### Calculated density and basal-plane lattice thermal conductivity at 300 K of crystals of space group R3m

This table collects PBEsol results for the density and basal-plane lattice thermal conductivity at 300 K of 18 crystals of space group R3m. I performed the calculations with VASP 6.6.1. The column of mean atomic masses reflects only the composition given by each formula, not the calculations. I stress that calculations of this kind cannot tell whether every crystal here can be synthesised. Some are known only on paper.

```json
[
  {"crystal": "GaAl3As4", "mean atomic mass (u)": 56, "density (g/cm³)": 4.085, "basal-plane lattice thermal conductivity at 300 K (W/(m K))": 40.88},
  {"crystal": "AlGa3InSb5", "mean atomic mass (u)": 96, "density (g/cm³)": 5.325, "basal-plane lattice thermal conductivity at 300 K (W/(m K))": 13.70},
  {"crystal": "GeTe", "mean atomic mass (u)": 100, "density (g/cm³)": 6.338, "basal-plane lattice thermal conductivity at 300 K (W/(m K))": 4.20},
  {"crystal": "Ga5SbAs3P", "mean atomic mass (u)": 73, "density (g/cm³)": 5.178, "basal-plane lattice thermal conductivity at 300 K (W/(m K))": 21.11},
  {"crystal": "Al2GaInN4", "mean atomic mass (u)": 37, "density (g/cm³)": 5.141, "basal-plane lattice thermal conductivity at 300 K (W/(m K))": 82.69},
  {"crystal": "Zn2BeS3", "mean atomic mass (u)": 39, "density (g/cm³)": 3.723, "basal-plane lattice thermal conductivity at 300 K (W/(m K))": 23.23},
  {"crystal": "Cd5Te2Se3", "mean atomic mass (u)": 105, "density (g/cm³)": 5.729, "basal-plane lattice thermal conductivity at 300 K (W/(m K))": 4.38},
  {"crystal": "Al2GaIn2P5", "mean atomic mass (u)": 51, "density (g/cm³)": 3.788, "basal-plane lattice thermal conductivity at 300 K (W/(m K))": 33.56},
  {"crystal": "InGaZnO4", "mean atomic mass (u)": 45, "density (g/cm³)": 6.359, "basal-plane lattice thermal conductivity at 300 K (W/(m K))": 23.91},
  {"crystal": "Al5Sb3P2", "mean atomic mass (u)": 56, "density (g/cm³)": 3.652, "basal-plane lattice thermal conductivity at 300 K (W/(m K))": 22.57},
  {"crystal": "Al3GaInSb5", "mean atomic mass (u)": 87, "density (g/cm³)": 4.807, "basal-plane lattice thermal conductivity at 300 K (W/(m K))": 15.27},
  {"crystal": "ZnBeSe2", "mean atomic mass (u)": 58, "density (g/cm³)": 4.910, "basal-plane lattice thermal conductivity at 300 K (W/(m K))": 24.40},
  {"crystal": "Ga3In2As2P3", "mean atomic mass (u)": 68, "density (g/cm³)": 4.875, "basal-plane lattice thermal conductivity at 300 K (W/(m K))": 17.95},
  {"crystal": "AlGaBi2", "mean atomic mass (u)": 129, "density (g/cm³)": 6.706, "basal-plane lattice thermal conductivity at 300 K (W/(m K))": 12.34},
  {"crystal": "Sc3AlInN5", "mean atomic mass (u)": 35, "density (g/cm³)": 5.281, "basal-plane lattice thermal conductivity at 300 K (W/(m K))": 11.03},
  {"crystal": "AlIn4As5", "mean atomic mass (u)": 86, "density (g/cm³)": 5.270, "basal-plane lattice thermal conductivity at 300 K (W/(m K))": 17.54},
  {"crystal": "Cd2TeS", "mean atomic mass (u)": 96, "density (g/cm³)": 5.453, "basal-plane lattice thermal conductivity at 300 K (W/(m K))": 4.67},
  {"crystal": "MgTe", "mean atomic mass (u)": 76, "density (g/cm³)": 3.775, "basal-plane lattice thermal conductivity at 300 K (W/(m K))": 7.76}
]
```

I observe a tendency for the basal-plane lattice thermal conductivity at 300 K to decrease as the mean atomic mass increases, with some exceptions. An exception is found for ZnBeSe2 and Sc3AlInN5: the mean atomic mass of ZnBeSe2 is higher (58 u against 35 u), yet its basal-plane lattice thermal conductivity at 300 K is higher (24.40 W/(m K) against 11.03 W/(m K)). I find a mean basal-plane lattice thermal conductivity at 300 K of 5.25 W/(m K) for the 4 crystals that contain tellurium, and of 25.73 W/(m K) for all others.